**Surface energy and band gap across a set of films that contain lead**

For 10 films that contain lead, we calculated the surface energy and band gap with PBEsol in GPAW, and the results are listed in the table.

| crystal | crystal structure | film | surface energy (J/m²) | band gap (eV) |
|---|---|---|---|---|
| NbCoPb(110) | half-Heusler | 6.3 Å | 2.091 | 0.00 |
| Si3PbC4(11-20) | P3m1 | 4.8 Å | 1.960 | 0.00 |
| Sc3Pb(100) | I4/mmm | 6.5 Å | 1.249 | 0.00 |
| Si4Ge6SnPb(010) | Cm | 6.1 Å | 1.008 | 0.00 |
| Mg10CdPb(10-10) | P-62m | 14.3 Å | 0.772 | 0.00 |
| CdPb2S3(100) | Immm | 6.0 Å | 0.725 | 0.00 |
| CdPb(11-20) | WC type | 5.1 Å | 0.414 | 0.00 |
| PbCl2(100) | Pnma | 15.1 Å | 0.407 | 2.81 |
| Sn4Pb2Te3Se3(110) | P2/m | 11.3 Å | 0.404 | 0.20 |
| SnPb2Se3(100) | I4/mmm | 4.3 Å | 0.248 | 1.18 |

The surface energy runs from 0.248 J/m² for SnPb2Se3(100) up to 2.091 J/m² for NbCoPb(110). A higher surface energy usually goes with a smaller band gap in this table. This is a tendency, and it has exceptions. The tendency does not hold everywhere. Take PbCl2(100) and Sn4Pb2Te3Se3(110): PbCl2(100) has the higher surface energy, 0.407 J/m² against 0.404 J/m², but its band gap of 2.81 eV is larger than the 0.20 eV of Sn4Pb2Te3Se3(110). PbCl2(100) and Sn4Pb2Te3Se3(110) have nearly the same surface energy, 0.407 J/m² and 0.404 J/m², but clearly different band gaps: 2.81 eV and 0.20 eV.